Calculated lattice parameter a, maximum zone-centre phonon frequency without LO shift, entropy at 298 K and linear thermal expansion coefficient at 300 K for crystals of the CsCl type

The following 8 crystals of the CsCl type were calculated with PET-OMAD-S. The program was UPET. The table shows their lattice parameter a, maximum zone-centre phonon frequency without LO shift, entropy at 298 K and linear thermal expansion coefficient at 300 K.

| crystal | a (Å) | max. phonon at Γ, no LO shift (cm⁻¹) | entropy at 298 K (J/(K·mol of atoms)) | linear thermal expansion at 300 K (×10⁻⁶/K) |
|---|---|---|---|---|
| BeNi | 2.58 | 495 | 18.13 | 11 |
| TiOs | 3.06 | 224 | 28.70 | 7 |
| ZrOs | 3.25 | 177 | 33.22 | 6 |
| ScNi | 3.12 | 201 | 34.41 | 13 |
| GaIr | 3.02 | 179 | 36.00 | 10 |
| HfOs | 3.22 | 150 | 36.16 | 6 |
| CaTl | 3.83 | 132 | 48.05 | 21 |
| SrCd | 3.97 | 108 | 50.55 | 23 |

The maximum zone-centre phonon frequency without LO shift spans a range from 108 cm⁻¹ for SrCd to 495 cm⁻¹ for BeNi. On the whole, the maximum zone-centre phonon frequency without LO shift is lower where the entropy at 298 K is higher. This is a tendency, not a law. Compare ScNi and ZrOs. The entropy at 298 K of ScNi is higher, at 34.41 J/(K·mol of atoms) against 33.22 J/(K·mol of atoms). Yet its maximum zone-centre phonon frequency without LO shift is higher: 201 cm⁻¹ against 177 cm⁻¹. Going down the group in the series TiOs 224 cm⁻¹, ZrOs 177 cm⁻¹, HfOs 150 cm⁻¹, the maximum zone-centre phonon frequency without LO shift falls steadily.